The table lists the density and c-axis Drude plasma energy of 8 crystals that contain indium. All values were calculated with PBEsol in the unnamed plane-wave code.

| crystal | structure | density (g/cm³) | c-axis Drude plasma energy (eV) |
|---|---|---|---|
| InAu2Pd | I-4m2 | 14.983 | 8.3 |
| In2Ir | I4/mcm | 11.891 | 5.3 |
| InPd | WC type | 10.289 | 8.2 |
| In3NiPd | P3m1 | 9.154 | 4.5 |
| In2CuAg | P-3m1 | 8.270 | 7.6 |
| InCu2Sn | P-6m2 | 8.265 | 6.9 |
| ZrInN2 | P4/mmm | 7.800 | 5.4 |
| InCuSn2 | P4/mmm | 7.775 | 9.0 |

Knowing the c-axis Drude plasma energy of a crystal here gave no clear indication of its density. Of the crystals in the table, 3 contain copper. Their mean density was 8.103 g/cm³, against 10.823 g/cm³ for the others. The c-axis Drude plasma energy was about the same for InAu2Pd (8.3 eV) and InPd (8.2 eV), while the density was not: 14.983 g/cm³ for InAu2Pd, 10.289 g/cm³ for InPd.